# Calculated volume per atom and density of crystals of two elements

Calculations with GFN1-xTB in tblite gave the volume per atom and density of 16 crystals of two elements. These values are collected in the table. The column of mean atomic mass is not output of the calculations. It is taken from the formula.

| crystal | structure | mean atomic mass (u) | volume per atom (Å³) | density (g/cm³) |
|---|---|---|---|---|
| TiW6 | Fmmm | 164.4 | 16.678 | 16.370 |
| Nb7Au | Im-3m | 105.9 | 17.766 | 9.900 |
| PtSe2 | Pa-3 | 117.7 | 20.131 | 9.707 |
| NbAg7 | Im-3m | 106.0 | 18.354 | 9.590 |
| VC | NiAs type | 31.5 | 8.915 | 5.863 |
| GeSn4 | R-3m | 109.5 | 31.834 | 5.712 |
| GeSn | Pmna | 95.7 | 28.275 | 5.618 |
| Ge3Sn2 | R-3m | 91.1 | 27.537 | 5.491 |
| Ge5Sn | Imm2 | 80.3 | 25.398 | 5.251 |
| Ge7C | P3m1 | 65.1 | 21.497 | 5.025 |
| SiGe9 | Cm | 68.2 | 24.116 | 4.694 |
| Ti2S | P6_3/mmc | 42.6 | 16.753 | 4.222 |
| TiC | zinc blende | 29.9 | 11.968 | 4.154 |
| SnC11 | P-6m2 | 20.9 | 11.096 | 3.128 |
| SiC2 | P-3m1 | 17.4 | 9.383 | 3.074 |
| Si3Ge | R3m | 39.2 | 22.533 | 2.890 |

In most pairs of crystals, the one with the higher mean atomic mass also has the higher density. Ge5Sn and VC break the tendency. With 80.3 u, the mean atomic mass of Ge5Sn is higher than the 31.5 u of VC. Its density, 5.251 g/cm³, is lower than the 5.863 g/cm³ of VC. Ge5Sn is less dense than VC despite its heavier atoms. The explanation lies in the room they take. Each atom of Ge5Sn occupies 25.398 Å³. Each atom of VC occupies 8.915 Å³. Since density is mass per atom over volume per atom, this settles it. The mean density is 3.553 g/cm³ for the 3 crystals that contain silicon. It is 6.925 g/cm³ for the remaining ones.